## The minimum direct gaps of crystals that contain oxygen

Using VASP at the HSEsol level, the minimum direct gaps were worked out for 9 crystals that contain oxygen, as the table shows. The atomic positions and cells came from an earlier relaxation with r2SCAN. No calculation was needed for the mean atomic mass, which followed from each formula.

| crystal | structure | minimum direct gap (eV) | mean atomic mass (u) |
|---|---|---|---|
| V2CdO6 | Fm-3m | 0.9 | 34.48 |
| ZnO | wurtzite | 2.4 | 40.69 |
| MgCdO2 | Pmmn | 3.0 | 42.18 |
| MgSn2TeO6 | Fm-3m | 3.2 | 48.53 |
| GeO2 | rutile | 3.6 | 34.88 |
| CeO2 | fluorite | 3.7 | 57.37 |
| SnO2 | I4_1/amd | 3.7 | 50.24 |
| ZrHfGeO6 | P3m1 | 3.7 | 48.70 |
| SnO2 | C222_1 | 3.9 | 50.24 |

Crystals with a higher mean atomic mass mostly had a larger minimum direct gap as well. A counterexample came from MgCdO2 and GeO2: with 42.18 u the mean atomic mass of MgCdO2 was higher than the 34.88 u of GeO2, but its minimum direct gap of 3.0 eV was smaller than 3.6 eV.

No crystal in the table exceeded the minimum direct gap of SnO2 (C222_1), which came to 3.9 eV, and none fell below the 0.9 eV of V2CdO6. Similar mean atomic masses did not mean similar minimum direct gaps: V2CdO6 and GeO2 had 34.48 u and 34.88 u, but 0.9 eV and 3.6 eV.